## Record of minimum direct gaps for crystals that contain tin

For 8 crystals that contain tin, the minimum direct gaps were calculated with r2SCAN+D3(BJ) using VASP. The results are tabulated below. Structures used here came from an earlier relaxation with r2SCAN. Mean atomic mass was not a result of the runs. It was worked out from each formula.

| crystal | structure | mean atomic mass (u) | minimum direct gap (eV) |
|---|---|---|---|
| K2SnI6 | Fm-3m | 106 | 0.284 |
| BeSnSb2 | I-42d | 93 | 0.501 |
| Ag2SnBr6 | Fm-3m | 90 | 1.175 |
| Sn3N4 | P6_3/m | 59 | 0.541 |
| Cd2SnO4 | Imma | 58 | 0.846 |
| ZnSnO2 | Imma | 54 | 2.180 |
| SnO2 | rutile | 50 | 1.650 |
| Na4SnO3 | Cc | 32 | 2.284 |

In most cases, a crystal with a higher mean atomic mass showed a smaller minimum direct gap. One case ran the other way: Ag2SnBr6, with the higher mean atomic mass (90 u against 59 u for Sn3N4), had a minimum direct gap of 1.175 eV, larger than the 0.541 eV of Sn3N4. Averaged over the 4 crystals that contain oxygen, the minimum direct gap was 1.740 eV, against 0.625 eV for the rest. Na4SnO3 came out with the largest minimum direct gap (2.284 eV), while K2SnI6 had the smallest minimum direct gap (0.284 eV).